For 15 point defects in crystals that contain magnesium we calculated the outward shift of the neighbours, maximum shift of a host atom and gap between filled and empty levels with PBEsol, using VASP 6.6.1. The results are collected in the table below.

```
crystal      crystal structure                                                                               defect  mean outward shift of neighbours (Å)  max. shift of a host atom (Å)  gap between filled and empty levels (eV)
Mg3Sb2                    C2/m  Mg vacancy (6-fold site), −2% biaxial strain in the (10-10) plane, cell of 29 atoms                                  0.02                           0.12                                      0.00
Mg2SiGeO6                   Cm                                           Mg vacancy (6-fold site), cell of 29 atoms                                  0.19                           1.43                                      0.54
MgHgTe2                    R3m                                                         Mg vacancy, cell of 27 atoms                                 -0.29                           0.35                                      0.00
MgSiN2                   I-42d                                                  Mg-on-Si antisite, cell of 32 atoms                                  0.26                           0.26                                      0.00
Mg2P2O7                   C2/m                                                         Mg vacancy, cell of 32 atoms                                  0.38                           0.76                                      0.00
MgO                  rock salt                                                          O vacancy, cell of 53 atoms                                  0.01                           0.01                                      2.50
Mg5ZnCdSe7                Imm2                                           Mg vacancy (site 3 of 5), cell of 27 atoms                                  0.05                           0.33                                      0.00
Mg2HgTe2Se               I-4m2         Hg-on-Mg antisite, +2.4% biaxial strain in the (001) plane, cell of 30 atoms                                  0.07                           0.09                                      0.62
MgCdSeS                    R3m                                                   S-on-Se antisite, cell of 28 atoms                                 -0.09                           0.11                                      1.33
Mg3Zn2O5                  C2/m                                                  Mg-on-Zn antisite, cell of 30 atoms                                 -0.02                           0.03                                      2.73
Mg2Zn3S5                   R3m                                    Zn-on-Mg antisite (site 2 of 2), cell of 30 atoms                                 -0.09                           0.09                                      2.23
Mg3ZnO4                   Pmm2  O vacancy (site 2 of 4), +0.75% biaxial strain in the (010) plane, cell of 31 atoms                                 -0.05                           0.25                                      1.59
MgZn2O3                   Immm                                            O vacancy (site 2 of 2), cell of 29 atoms                                 -0.08                           0.26                                      1.91
MgCdTe2                   P3m1                                                         Mg vacancy, cell of 35 atoms                                 -0.25                           0.31                                      0.00
Mg3Cd3Te5Se               P3m1                                    Cd-on-Mg antisite (site 1 of 3), cell of 36 atoms                                  0.03                           0.04                                      0.68
```

The mean gap between filled and empty levels is 1.69 eV among the 5 crystals that contain zinc and 0.57 eV among those that do not. In most rows, a larger maximum shift of a host atom is paired with a smaller gap between filled and empty levels. Treat this as a tendency, not a rule.

A counterexample: the O vacancy in MgZn2O3 (maximum shift of a host atom 0.26 Å, gap between filled and empty levels 1.91 eV) and the Hg-on-Mg antisite in Mg2HgTe2Se (maximum shift of a host atom 0.09 Å, gap between filled and empty levels 0.62 eV). The maximum shift of a host atom of the O vacancy in MgZn2O3 is larger, yet its gap between filled and empty levels is larger. The Mg vacancy in Mg2SiGeO6 and the Mg vacancy in Mg3Sb2 form a further exception. The Mg vacancy in Mg2SiGeO6 has 1.43 Å for its maximum shift of a host atom and the Mg vacancy in Mg3Sb2 has 0.12 Å, so the maximum shift of a host atom of the Mg vacancy in Mg2SiGeO6 is larger. Even so, the Mg vacancy in Mg2SiGeO6 has a gap between filled and empty levels of 0.54 eV, which is larger than the 0.00 eV of the Mg vacancy in Mg3Sb2.